The table below lists the Young's modulus, Poisson's ratio and band gap of 8 crystals of space group Pm, which I calculated with PBEsol in the unnamed code.

```
crystal,Young's modulus (GPa),Poisson's ratio,band gap (eV)
Si7SnC8,388.9,0.188,1.41
ZrSi7C8,297.1,0.258,1.50
Al3Ga2InSb6,70.9,0.268,0.47
Si7Pb,108.6,0.271,0.00
La2BrCl5,46.7,0.277,3.65
GdY3Sc4O12,221.5,0.290,3.50
InCuSeS,65.2,0.343,0.00
Ba4Cl3F5,23.2,0.395,5.64
```

- No crystal in the table exceeds Ba4Cl3F5 in Poisson's ratio (0.395), and none falls below Si7SnC8 (0.188).
- In general, a higher Young's modulus goes with a lower Poisson's ratio in this set, with some exceptions.
- I find that GdY3Sc4O12 and Al3Ga2InSb6 break the tendency. GdY3Sc4O12 has the higher Young's modulus (221.5 GPa to 70.9 GPa), while its Poisson's ratio, 0.290, is higher than that of Al3Ga2InSb6, 0.268.